### Crystals that contain rhodium: computed density and mean nearest-neighbour distance

The following density and mean nearest-neighbour distance of 15 crystals that contain rhodium were calculated with MACE at the MACE-MPA-0 level. Mean atomic masses are taken from the formulas, not from the calculations.

| crystal | mean atomic mass (u) | density (g/cm³) | mean nearest-neighbour distance (Å) |
|---|---|---|---|
| Pt7Rh (P4/mmm) | 183.6 | 19.3 | 2.74 |
| Co2RhW (P4/mmm) | 101.2 | 13.2 | 2.61 |
| HfRhGe (P-62m) | 118.0 | 11.8 | 2.63 |
| ZrRh (CsCl type) | 97.1 | 8.9 | 2.86 |
| Cu3AgRh2 (Pm) | 84.1 | 10.1 | 2.62 |
| RhIr (R-3m) | 147.6 | 17.2 | 2.72 |
| Al4CuRh (I422) | 45.7 | 5.0 | 2.57 |
| Cu6PtRh (P-6m2) | 84.9 | 11.0 | 2.61 |
| Pt3Rh (P4/mmm) | 172.0 | 18.7 | 2.76 |
| RhMo (P4/mmm) | 99.4 | 11.1 | 2.74 |
| PdRh2 (Immm) | 104.1 | 11.9 | 2.72 |
| RhAs2 (P2_1/c) | 84.3 | 7.8 | 2.46 |
| Al2CoRh (Imm2) | 54.0 | 7.1 | 2.50 |
| Al3Rh2 (P-3m1) | 57.4 | 6.1 | 2.52 |
| LaRhSi (P2_13) | 90.0 | 6.7 | 2.62 |

A higher mean atomic mass generally goes with a larger mean nearest-neighbour distance across these crystals. Compare RhIr with ZrRh: the mean atomic mass is 147.6 u against 97.1 u, while the mean nearest-neighbour distance is 2.72 Å against 2.86 Å, so the mean nearest-neighbour distance of RhIr is smaller despite its higher mean atomic mass. The comparison of HfRhGe with RhMo gives one more exception. Although HfRhGe has the higher mean atomic mass of the two, 118.0 u against 99.4 u, its mean nearest-neighbour distance of 2.63 Å is smaller than the 2.74 Å found for RhMo. The mean nearest-neighbour distances span 2.46 Å (RhAs2) to 2.86 Å (ZrRh).